Crystals that contain zinc: band gaps

VASP was used with r2SCAN to calculate band gaps. The calculations cover 13 crystals that contain zinc. The table below gives the results. The crystal structures were relaxed beforehand with PBEsol. The mean atomic mass is not a calculated result. It follows directly from the chemical formula.

| crystal | structure | mean atomic mass (u) | band gap (eV) |
|---|---|---|---|
| MgZnSiGeO6 | R3 | 28.6 | 4.337 |
| MgZnO2 | P-6m2 | 30.4 | 1.779 |
| Mg4ZnCdO6 | P2/m | 30.9 | 3.146 |
| MgZn3O4 | I-42m | 35.6 | 1.835 |
| ZnGeN2 | P3m1 | 41.5 | 0.000 |
| Mg5ZnSe6 | Cmmm | 55.1 | 1.175 |
| CdZnS2 | P3m1 | 60.5 | 1.942 |
| ZnCo3NiCu3 | P-6m2 | 61.4 | 0.000 |
| Zn3Br4F2 | I4/mmm | 61.5 | 2.465 |
| Lu2ZnO4 | I4/mmm | 68.5 | 1.063 |
| LaZnSb2 | P4/nmm | 112.0 | 0.000 |
| ZnHgTeSe | R3m | 118.1 | 0.000 |
| ScTaZnRe | F-43m | 119.4 | 0.000 |

Sorting by band gap gives a rough picture of the mean atomic mass. Crystals with a larger band gap mostly have a lower mean atomic mass. The tendency does not hold for every pair. For Zn3Br4F2, the band gap is larger than for ZnGeN2 (2.465 eV and 0.000 eV), but the mean atomic mass is higher (61.5 u and 41.5 u). Averaged over the 5 crystals that contain magnesium, the band gap is 2.454 eV. Averaged over the others, it is 0.684 eV.